Maximum atomic spin moment and maximum gap near the Fermi level of point defects in crystals that contain oxygen

Here are 8 point defects in crystals that contain oxygen. The maximum atomic spin moment and maximum gap near the Fermi level in each row come from WC calculations run in GPAW 26.7.0. Structure relaxation was done separately, with r2SCAN.

```
crystal     crystal structure                                      defect  max. spin moment of an atom (μB)  max. gap near the Fermi level (eV)
Sc2TaNbO8                  P2                  Cd-doped, cell of 24 atoms                               0.1                               3.559
MgMoO4                   P2/c                                     12.5% P                               0.6                               0.959
Sn2SO3                   R-3m  Sn vacancy (6-fold site), cell of 23 atoms                               0.5                               1.695
YInO3                     R32                In vacancy, cell of 29 atoms                               0.3                               2.265
CoH4Cl2O2                C2/m                  Ni-doped, cell of 36 atoms                               2.5                               0.373
HfTiAl4O10               Amm2                                       10% N                               0.2                               2.121
YAsO4                  I4_1/a                  Ca-doped, cell of 24 atoms                               0.1                               3.970
NaHO                   P2_1/m                 H vacancy, cell of 23 atoms                               0.5                               2.678
```

Crystals with a larger maximum atomic spin moment mostly have a smaller maximum gap near the Fermi level. HfTiAl4O10 with 10% N and the H vacancy in NaHO are one counterexample. The maximum atomic spin moment of the H vacancy in NaHO (0.5 μB) is larger than that of HfTiAl4O10 with 10% N (0.2 μB), but the maximum gap near the Fermi level of the H vacancy in NaHO (2.678 eV) is larger than that of HfTiAl4O10 with 10% N (2.121 eV). The maximum gap near the Fermi level ranges from 0.373 eV for Ni-doped CoH4Cl2O2 up to 3.970 eV for Ca-doped YAsO4.